Below are the volume per atom and minimum direct gap of 14 crystals that contain sodium. These were computed, not measured. We used PBE as run in GPAW 26.7.0. No calculation was needed for the mean atomic mass. The formula fixed it.

```
crystal	mean atomic mass (u)	volume per atom (Å³)	minimum direct gap (eV)
NaLiCl2 (P4/mmm)	25.21	20.3	5.4
Cs2NaInF6 (Fm-3m)	51.76	18.6	5.4
Na3ScCl6 (P2_1/c)	32.66	24.3	4.0
NaReO4 (I4_1/a)	45.53	14.9	3.8
NaLaHf2O6 (P4/mmm)	61.49	14.0	3.7
NaLiH2S2 (Pccm)	16.01	19.4	3.4
NaYTeSe (R3m)	79.62	28.9	2.2
NaLaTi2O6 (P4/mmm)	35.36	12.0	2.2
Na3BiSe3 (P2_13)	73.55	26.4	1.9
NaGe3P3 (Pmc2_1)	47.69	23.5	1.4
NaLiS2 (P3m1)	23.51	19.8	1.0
Na2CdSnO4 (P-6m2)	42.64	15.0	0.6
NaAuBr3 (C2/m)	91.93	32.3	0.4
Na4Zn4AsP3 (P-43m)	43.44	19.8	0.3
```

Knowing the minimum direct gap did not help to predict the volume per atom here. The two were not clearly related. These calculations did not show whether every crystal here can be made. Some exist only on paper.